The table below lists the ionisation energy, band gap and electron affinity of 14 films with (110) faces. I calculate all values with HSE06 in VASP. For the structures, I rely on relaxations done with PBEsol before the present calculations.

\begin{tabular}{lrrrrr}
\hline
crystal & crystal structure & film & ionisation energy (eV) & band gap (eV) & electron affinity (eV) \\
\hline
SiGeO4(110) & I4\_1md & 4.3 Å & 9.9 & 5.014 & 4.9 \\
SiO2(110) & – & 12 Å, O at the surface & 9.3 & 5.817 & 3.5 \\
LuVO4(110) & I4\_1/amd & 9.9 Å & 8.8 & 4.213 & 4.6 \\
HfTiO4(110) & I4\_1md & 9.4 Å & 8.7 & 4.636 & 4.0 \\
CdS(110) & zinc blende & 12.4 Å & 6.6 & 2.566 & 4.1 \\
AgCl(110) & rock salt & 9.6 Å & 6.4 & 2.420 & 4.0 \\
HgS(110) & zinc blende & 14.6 Å & 6.0 & 1.136 & 4.9 \\
InN(110) & zinc blende & 10.6 Å & 5.8 & 1.107 & 4.7 \\
AlSb(110) & zinc blende & 15.2 Å & 5.3 & 1.138 & 4.1 \\
HgTe(110) & zinc blende & 11.5 Å & 5.2 & 1.007 & 4.2 \\
SiGe(110) & zinc blende & 9.8 Å, H-capped & 4.9 & 1.726 & 3.2 \\
Pb2SeS(110) & P4/mmm & 12.0 Å & 4.6 & 1.543 & 3.1 \\
ScAlN2(110) & P4/mmm & 12.9 Å & 4.3 & 2.363 & 1.9 \\
SrCaPBr(110) & P4/mmm & 9.2 Å & 3.7 & 1.308 & 2.4 \\
\hline
\end{tabular}

I see a tendency for the band gap to be larger in crystals whose ionisation energy is higher. Against this tendency, HgS(110) has a higher ionisation energy than ScAlN2(110) (6.0 eV against 4.3 eV) and yet a smaller band gap (1.136 eV against 2.363 eV). SiO2(110) has the largest band gap in the table, 5.817 eV, and HgTe(110) the smallest, 1.007 eV. Of the crystals in the table, 4 contain oxygen. Their mean band gap is 4.920 eV, against 1.631 eV for the others.